**Calculated band gap and mean nearest-neighbour distance of films that contain barium**

This table contains band gap and mean nearest-neighbour distance of 14 films that contain barium, computed at the r2SCAN level with VASP.

| crystal | crystal structure | film | band gap (eV) | mean nearest-neighbour distance (Å) |
|---|---|---|---|---|
| BaPb3(0001) | R-3m | 22.9 Å | 0.000 | 3.3719 |
| BaSe(001) | rock salt | 13.3 Å | 2.359 | 3.2658 |
| BaBr2(001) | Pnma | 4.9 Å | 5.643 | 3.2130 |
| BaPt(11-20) | NiAs type | 12.5 Å | 0.000 | 2.9199 |
| BaAgAs(11-20) | P6_3/mmc | 9.1 Å | 0.696 | 2.8002 |
| BaSi2(10-11) | P6/mmm | 11.6 Å | 0.000 | 2.7015 |
| BaPtSi3(100) | I4mm | 8.8 Å | 0.000 | 2.6085 |
| BaZrS3(100) | Pnma | 14.2 Å | 1.530 | 2.5973 |
| BaMoS4(001) | I4_1/a | 8.1 Å | 1.632 | 2.3464 |
| Ba2IrO4(001) | I4/mmm | 13.2 Å | 0.000 | 2.2283 |
| Ba2YTaO6(110) | Fm-3m | 11.9 Å | 2.849 | 2.1560 |
| BaCSNCl(010) | P2_1/m | 9.3 Å | 4.510 | 1.9596 |
| BaN2(010) | C2/c | 6.5 Å | 0.000 | 1.6979 |
| BaMgC2O6(11-20) | R-3m | 7.5 Å | 4.444 | 1.4956 |

Within this set, the band gap and the mean nearest-neighbour distance vary without a clear connection.